We calculated the lattice parameter a, density and band gap of 8 crystals of space group P6_322 with PBEsol in Quantum ESPRESSO. The results are collected in the table. Band gaps calculated with PBEsol are usually smaller than measured ones.

```
crystal  a (Å)  density (g/cm³)  band gap (eV)
CO2      4.078              2.8          5.559
GeO2     5.140              3.3          3.292
Zr3C     5.684              6.4          0.000
Al5Mo    4.876              4.2          0.000
SiO2     5.059              2.1          5.532
SnO2     5.659              3.5          2.061
TaAl5    4.978              5.5          0.000
Nb3CN2   5.188              8.3          0.000
```

The band gap and the density tend to run in opposite directions: a larger band gap usually comes with a lower density. The tendency fails for CO2 and SiO2. Although CO2 has the larger band gap, 5.559 eV against 5.532 eV, its density of 2.8 g/cm³ is higher than the 2.1 g/cm³ of SiO2. The mean band gap is 4.111 eV for the 4 crystals that contain oxygen and 0.000 eV for all others.